Nitrogen vacancies: maximum atomic spin moment and gap between filled and empty levels

For 13 nitrogen vacancies, we calculated the maximum atomic spin moment and gap between filled and empty levels. The calculations used r2SCAN and were carried out in the unnamed plane-wave code.

| crystal | crystal structure | defect | max. spin moment of an atom (μB) | gap between filled and empty levels (eV) |
|---|---|---|---|---|
| ZnN6 | C2 | N vacancy (site 8 of 8), cell of 41 atoms | 0.2 | 1.28 |
| Ge3N4 | P31c | N vacancy (site 2 of 4), cell of 27 atoms | 0.1 | 0.00 |
| SiGe5N8 | I-4 | N vacancy (next to 2 Ge and 1 Si), cell of 27 atoms | 0.1 | 0.33 |
| AlN | zinc blende | N vacancy, cell of 53 atoms | 0.0 | 0.00 |
| AlGaB4N6 | Cm | N vacancy (site 4 of 6), cell of 35 atoms | 0.1 | 0.30 |
| Si3N4 | P6_3/m | N vacancy (site 2 of 2), cell of 41 atoms | 0.1 | 0.00 |
| YSc2In2N5 | C2/m | N vacancy (next to 3 In, 1 Sc and 2 Y), cell of 29 atoms | 0.1 | 0.00 |
| ScAl2N3 | P6_3mc | N vacancy (next to 1 Al and 3 Sc), cell of 47 atoms | 0.1 | 0.27 |
| ZnAl6SiN8 | Pm | N vacancy (site 5 of 6), cell of 31 atoms | 0.1 | 0.94 |
| ScAlN2 | Pna2_1 | N vacancy (site 1 of 2), cell of 31 atoms | 0.1 | 0.42 |
| BC2N | P222_1 | N vacancy, −0.8% biaxial strain in the (010) plane, cell of 63 atoms | 0.2 | 0.98 |
| Si5GeN8 | Pm | N vacancy (site 2 of 8), cell of 27 atoms | 0.1 | 0.34 |
| Ta3Al3N8 | Pm | N vacancy (site 8 of 8), cell of 41 atoms | 0.1 | 0.16 |

Look down the table, and a pattern appears. A larger maximum atomic spin moment generally goes with a larger gap between filled and empty levels.